Calculated minimum direct gap, ionisation energy and electron affinity for films that contain germanium

The minimum direct gap, ionisation energy and electron affinity of 12 films that contain germanium were calculated with HSE06@PBE, using GPAW, and are collected in the table. Structural relaxation preceded the calculations and was carried out with r2SCAN.

| crystal | crystal structure | film | minimum direct gap (eV) | ionisation energy (eV) | electron affinity (eV) |
|---|---|---|---|---|---|
| GeSnTe2(010) | Cm | 8.6 Å | 1.19 | 4.919 | 3.832 |
| Mg2Ge(111) | antifluorite | 11.0 Å | 1.35 | 3.510 | 2.555 |
| GeSnTeSe(11-20) | R3m | 8.4 Å | 1.35 | 5.066 | 3.850 |
| Ge2TeSe(010) | Cm | 10.1 Å | 1.39 | 5.134 | 3.965 |
| Si3Ge2Sn(11-20) | P3m1 | 8.1 Å, H-capped | 1.80 | 4.938 | 3.140 |
| Si4GeSn(11-20) | P3m1 | 4.0 Å, H-capped | 2.70 | 5.425 | 2.724 |
| CdGeO3(11-20) | R-3c | 5.3 Å | 2.73 | 7.419 | 4.692 |
| HfGeO4(010) | Cmmm | 9.9 Å | 2.81 | 8.198 | 5.490 |
| SiGe2(101) | I4_1/amd | 3.9 Å, H-capped | 2.90 | 5.322 | 2.586 |
| ZrSiGe2O8(010) | Cmmm | 9.6 Å | 3.84 | 8.217 | 4.381 |
| GeO2(001) | P4_12_12 | 9.0 Å | 4.08 | 9.388 | 5.319 |
| SiGeO4(010) | Cmmm | 6.1 Å | 4.51 | 9.306 | 4.795 |

- With 5.490 eV, HfGeO4(010) shows the largest electron affinity of the crystals listed, whereas Mg2Ge(111) shows the smallest electron affinity, 2.555 eV.
- In most cases, the electron affinity is larger where the ionisation energy is higher.
- Comparing Si4GeSn(11-20) with GeSnTeSe(11-20) gives a counterexample. The ionisation energy of Si4GeSn(11-20) (5.425 eV) exceeds that of GeSnTeSe(11-20) (5.066 eV), while the electron affinity of Si4GeSn(11-20) (2.724 eV) is smaller than that of GeSnTeSe(11-20) (3.850 eV).
- SiGe2(101) and GeSnTe2(010) do not follow the tendency either. The ionisation energy of SiGe2(101) (5.322 eV) is higher than that of GeSnTe2(010) (4.919 eV), and the electron affinity of SiGe2(101) (2.586 eV) is nevertheless smaller than that of GeSnTe2(010) (3.832 eV).
- The 5 crystals that contain oxygen have a mean electron affinity of 4.935 eV, the others one of 3.236 eV.